Below are 8 tellurium vacancies with their gap between filled and empty levels and defect formation energy, all computed with PBEsol using GPAW 26.7.0.

| crystal | crystal structure | defect | gap between filled and empty levels (eV) | defect formation energy (eV) |
|---|---|---|---|---|
| ZnTe | P6_3mc | Te vacancy (site 1 of 3), cell of 35 atoms | 1.3 | 3.109 |
| Cd3TeSe2 | P3m1 | Te vacancy (site 2 of 2), cell of 35 atoms | 0.4 | 2.332 |
| HgCdTe2 | P3m1 | Te vacancy (next to 1 Cd and 3 Hg), cell of 35 atoms | 0.3 | 2.197 |
| TeO2 | P4_32_12 | Te vacancy, cell of 23 atoms | 1.0 | 1.969 |
| SrGa2Te4 | Cccm | Te vacancy (site 1 of 2), cell of 27 atoms | 0.4 | 1.826 |
| NaSbTe2 | R-3m | Te vacancy, cell of 27 atoms | 0.6 | 1.799 |
| Ge3SnTe4 | Cm | Te vacancy (site 2 of 3), cell of 23 atoms | 0.0 | 1.772 |
| Sb4AsTe4Br | – | Te vacancy (site 2 of 4), sheet, cell of 19 atoms | 0.0 | 1.411 |

Sorting by gap between filled and empty levels roughly sorts by defect formation energy as well, with higher defect formation energies mostly among crystals of larger gap between filled and empty levels. An exception: the Te vacancy in NaSbTe2 has a larger gap between filled and empty levels than the Te vacancy in HgCdTe2 (0.6 eV against 0.3 eV), yet its defect formation energy is lower (1.799 eV against 2.197 eV). Only neutral defects are considered, and the atoms removed or added are exchanged with the pure elements.